### Computed product of resistivity and mean free path and c-axis Drude plasma energy for crystals of two elements

We calculated the product of resistivity and mean free path and c-axis Drude plasma energy of 6 crystals of two elements using LDA (VWN) as implemented in FLEUR. The table below collects the values. The structures used here had first been relaxed with PBEsol. No calculation was needed for the mean atomic mass, which followed from each formula.

```
crystal         mean atomic mass (u)  resistivity × mean free path (×10⁻¹⁶ Ω m²)  c-axis Drude plasma energy (eV)
PtIr (R-3m)                      194                                       4.122                            8.878
PtIr (P4/mmm)                    194                                       3.936                            9.084
CuPt (WC type)                   129                                       8.024                            5.209
MoSb (WC type)                   109                                      14.335                            4.724
WC (WC type)                      98                                      24.006                            3.285
NiCu (P4/mmm)                     61                                       6.601                            5.336
```

Among these crystals, WC had the largest product of resistivity and mean free path, at 24.006 ×10⁻¹⁶ Ω m², and PtIr (P4/mmm) the smallest, at 3.936 ×10⁻¹⁶ Ω m². The ranking by c-axis Drude plasma energy was the ranking by product of resistivity and mean free path turned upside down. Among the 3 crystals that contain platinum, the product of resistivity and mean free path averaged 5.361 ×10⁻¹⁶ Ω m², against 14.981 ×10⁻¹⁶ Ω m² among the rest.